### Table of maximum shift of a host atom and gap between filled and empty levels for point defects in crystals that contain hafnium

Below are maximum shift of a host atom and gap between filled and empty levels for 8 point defects in crystals that contain hafnium. They come from calculations with r2SCAN, carried out in the unnamed code.

| crystal | crystal structure | defect | max. shift of a host atom (Å) | gap between filled and empty levels (eV) |
|---|---|---|---|---|
| HfO2 | Pca2_1 | O vacancy (3-fold site), cell of 23 atoms | 0.1 | 1.555 |
| BaSrHf2O6 | Cmmm | Sr interstitial, cell of 31 atoms | 1.2 | 0.000 |
| Hf3Ti3N4O6 | Amm2 | Hf-on-Ti antisite (next to 2 N and 4 O), cell of 48 atoms | 0.1 | 2.313 |
| HfSiO4 | Pmn2_1 | O interstitial, cell of 49 atoms | 0.8 | 3.421 |
| ZrHfO4 | P-4m2 | Hf-on-Zr antisite, cell of 48 atoms | 0.0 | 4.884 |
| ZrHf2TiO8 | I-4 | Zr-on-Hf antisite (8-fold site), cell of 48 atoms | 0.0 | 3.881 |
| SrHfO3 | Pnma | Sr vacancy, cell of 39 atoms | 0.4 | 0.000 |
| Mg4HfTiO8 | C2/m | O vacancy (next to 1 Hf and 3 Mg), cell of 27 atoms | 0.1 | 0.300 |

There is a tendency for the gap between filled and empty levels to go down as the maximum shift of a host atom goes up, with some exceptions. The O interstitial in HfSiO4 and the O vacancy in Mg4HfTiO8 go against this tendency. The O interstitial in HfSiO4 has the larger maximum shift of a host atom (0.8 Å against 0.1 Å), yet its gap between filled and empty levels is larger (3.421 eV against 0.300 eV).